Crystals of space group R32: minimum optical phonon frequency and mean nearest-neighbour distance

The table lists the minimum optical phonon frequency and mean nearest-neighbour distance of 7 crystals of space group R32, as calculated with GFN1-xTB in tblite.

| crystal | min. optical phonon at Γ (cm⁻¹) | mean nearest-neighbour distance (Å) |
|---|---|---|
| B6PN5 | -235 | 1.499 |
| B6AsN5 | -209 | 1.512 |
| B3PN2 | 22 | 1.535 |
| Ru11Mo | 101 | 2.681 |
| Ru11W | 103 | 2.680 |
| NbRu11 | 104 | 2.679 |
| TaRu11 | 104 | 2.662 |

The mean minimum optical phonon frequency amounts to -141 cm⁻¹ among the 3 crystals that contain boron and to 103 cm⁻¹ among the rest. Crystals with a higher minimum optical phonon frequency tend to have a larger mean nearest-neighbour distance as well. Against this trend, the mean nearest-neighbour distance of TaRu11 (2.662 Å) is smaller than that of Ru11Mo (2.681 Å), even though the minimum optical phonon frequency of TaRu11 (104 cm⁻¹) is higher than that of Ru11Mo (101 cm⁻¹). A negative entry in the phonon table stands for an imaginary frequency. The presence of an imaginary frequency shows that the structure is not stable in this form.